A table of computed defect formation energy, maximum shift of a host atom and outward shift of the neighbours for boron vacancies

Computed values of the defect formation energy, maximum shift of a host atom and outward shift of the neighbours are given for 11 boron vacancies. We used MACE-MPA-0 within MACE.

```
crystal    crystal structure                                                                defect  defect formation energy (eV)  max. shift of a host atom (Å)  mean outward shift of neighbours (Å)
Al2InBSb4               Pmm2                                           B vacancy, cell of 31 atoms                        -0.650                           0.28                                   0.0
Ga2BAs3                 P3m1                                           B vacancy, cell of 23 atoms                        -0.239                           0.54                                   0.0
AlBP2                    R3m                                           B vacancy, cell of 27 atoms                        -0.007                           1.72                                  -0.3
BSb                        –                                    B vacancy, sheet, cell of 31 atoms                         0.287                           0.19                                  -0.2
AlB2PN2                 Imm2                             B vacancy (next to 4 N), cell of 29 atoms                         0.745                           0.39                                   0.3
LaLuRh6B4             P6/mmm                             B vacancy (site 2 of 2), cell of 35 atoms                         0.872                           0.14                                   0.1
HfB2                  P6/mmm                                           B vacancy, cell of 23 atoms                         1.104                           0.06                                   0.1
FeNiB                   Ima2                                           B vacancy, cell of 23 atoms                         1.109                           0.04                                   0.0
Fe3CoB2                 Fmm2  B vacancy, +1.6% biaxial strain in the (010) plane, cell of 23 atoms                         1.638                           0.04                                   0.0
B6P                     R-3m                     B vacancy (next to 5 B and 1 P), cell of 27 atoms                         2.137                           0.07                                   0.0
LaB6                   Pm-3m                                           B vacancy, cell of 27 atoms                         2.639                           0.03                                   0.0
```

The B vacancy in AlBP2 has the largest maximum shift of a host atom in the table, at 1.72 Å. The B vacancy in LaB6 has the smallest, at 0.03 Å. A larger maximum shift of a host atom usually goes with a lower defect formation energy in this set. The trend does not hold for the B vacancy in AlBP2 and the B vacancy in Al2InBSb4. The B vacancy in AlBP2 has a maximum shift of a host atom of 1.72 Å, which is larger than the 0.28 Å of the B vacancy in Al2InBSb4. Its defect formation energy of -0.007 eV is still higher than the -0.650 eV of the B vacancy in Al2InBSb4. The comparison of the B vacancy in B6P with the B vacancy in FeNiB gives another counterexample. For the B vacancy in B6P, the maximum shift of a host atom is 0.07 Å, and for the B vacancy in FeNiB, it is 0.04 Å. Despite the larger maximum shift of a host atom, the B vacancy in B6P has a defect formation energy of 2.137 eV, which is higher than the 1.109 eV of the B vacancy in FeNiB.

All defects are neutral, and their energies are given for exchange of atoms with the pure elements.